## Computed band gap and effective electron mass for sheets that contain indium

Below are the band gap and effective electron mass of 15 sheets that contain indium. All values come from calculations with rev-vdW-DF2 in VASP.

| crystal | form | band gap (eV) | electron mass (mₑ) |
|---|---|---|---|
| InSiTe3 | 3 layers | 0.4 | 0.25 |
| In4Te2SeS | 2 layers | 0.6 | 0.15 |
| In2SbCl | single layer | 0.9 | 0.24 |
| Cr3InCl4O4 | single layer | 1.0 | 1.00 |
| In2IBr | 3 layers | 1.3 | 0.21 |
| InBr | 3 layers | 1.3 | 0.23 |
| GaIn3Se3S | single layer | 1.4 | 0.20 |
| GaIn3Se4 | single layer | 1.5 | 0.17 |
| GaInSe2 | single layer | 1.5 | 0.16 |
| In6Se5S | single layer | 1.5 | 0.19 |
| Ga3InSe4 | single layer | 1.7 | 0.16 |
| InS | single layer | 1.8 | 0.24 |
| AlIn2Se3 | single layer | 1.9 | 0.20 |
| Al2InTlBr8 | single layer | 2.4 | 0.58 |
| In2BrCl | single layer | 2.4 | 0.34 |

Between the band gap and the effective electron mass, no clear relation can be seen in these results. The largest effective electron mass in the table belongs to Cr3InCl4O4 (1.00 mₑ), the smallest to In4Te2SeS (0.15 mₑ). Averaged over the 3 crystals that contain chlorine, the effective electron mass comes to 0.53 mₑ. For the others the mean is 0.23 mₑ.